# Lattice parameter a and density for a set of crystals of space group R3m that contain chlorine

For 6 crystals of space group R3m that contain chlorine I calculated the lattice parameter a and density with PBE+D3(BJ), running the calculations in SIESTA 5.4.2. The table lists the results. The mean atomic mass is not a result of the calculations. It follows directly from each formula.

```
crystal     a (Å)  density (g/cm³)  mean atomic mass (u)
Mg2AsCl    4.4095              2.5                    40
RbNaCl2O8  5.2644              2.5                    26
In2NCl     3.5951              5.2                    70
Mg2PCl     4.2659              1.9                    29
Mg2SbCl    4.7975              3.4                    51
Mg2BiCl    4.9091              4.6                    73
```

Knowing the mean atomic mass of a crystal in this table tells little about its lattice parameter a. I see a steady rise of the lattice parameter a along Mg2PCl 4.2659 Å, Mg2AsCl 4.4095 Å, Mg2SbCl 4.7975 Å, Mg2BiCl 4.9091 Å, where a single element moves down a group.